Table of volume per atom and density for a set of crystals of space group P3m1

The following table gives calculated values for 13 crystals of space group P3m1. The volume per atom and density were computed with LDA, and all runs were performed with VASP.

| crystal | volume per atom (Å³) | density (g/cm³) |
|---|---|---|
| Zn5CdS2O4 | 14.37 | 5.46 |
| GaAlP2 | 19.90 | 3.31 |
| Hf3Mo3C2N4 | 10.78 | 11.59 |
| Na3LiS4 | 19.23 | 2.20 |
| Cu2TeSe | 20.33 | 6.81 |
| GaAlSb2 | 28.30 | 4.99 |
| MnCd2NiO4 | 13.28 | 6.29 |
| GaAlAs2 | 22.30 | 4.59 |
| GaAlN2 | 10.69 | 4.84 |
| Hf2Se3S | 22.64 | 7.65 |
| Mg5CdSe6 | 25.74 | 3.80 |
| LiBSe2 | 17.19 | 4.24 |
| GaAuTe2 | 29.47 | 7.35 |

- Within this set of crystals, the volume per atom gives no reliable indication of the density.
- For reference, the density follows from dividing the mean atomic mass by the volume per atom. A factor of 1.6605 converts the quotient from u/Å³ to g/cm³.
- The series GaAlN2 4.84 g/cm³, GaAlP2 3.31 g/cm³, GaAlAs2 4.59 g/cm³, GaAlSb2 4.99 g/cm³ differs only in one element, taken from successive rows of the same group. Its density, however, does not vary monotonically.